## Calculated band gaps across crystals that contain phosphorus

The values of band gaps in the table come from LDA calculations in GPAW on 8 crystals that contain phosphorus. A relaxation with PBEsol precedes these calculations and fixes the structures. We derive the mean atomic mass from the formula, not from the calculations.

| crystal | band gap (eV) | mean atomic mass (u) |
|---|---|---|
| Ba2SrP2O8 (R-3m) | 5.441 | 42.48 |
| AlGa2P3 (P3m1) | 1.375 | 43.23 |
| Al2GaAs2P (P3m1) | 1.236 | 50.75 |
| GaIn2P3 (P3m1) | 0.446 | 65.38 |
| In2AsP (P3m1) | 0.000 | 83.88 |
| GaInSn4P2 (P-6m2) | 0.000 | 90.17 |
| GaIn5Sb3P3 (Pm) | 0.000 | 91.84 |
| TaGaP (P-62m) | 0.000 | 93.88 |

The mean band gap reaches 0.112 eV among the 4 crystals that contain indium and 2.013 eV among the rest. Where the band gap is larger, the mean atomic mass is usually lower.

Band gaps calculated with LDA are usually smaller than measured ones.